## Band gap and effective electron mass of crystals of space group R-3m that contain chlorine

This table contains 7 crystals of space group R-3m that contain chlorine. Their band gap and effective electron mass were computed with PBE in GPAW.

```
crystal  band gap (eV)  electron mass (mₑ)
Mn2PCl             0.8               0.774
GePbCl4            3.0               0.534
K2HCl              3.7               0.512
Cs2ClF             4.9               0.425
SrMgCl4            3.8               0.406
LiAgCl2            2.5               0.390
Ag2ICl             0.6               0.197
```

No consistent connection is found here between band gap and effective electron mass. Measured band gaps are usually larger than those calculated with PBE.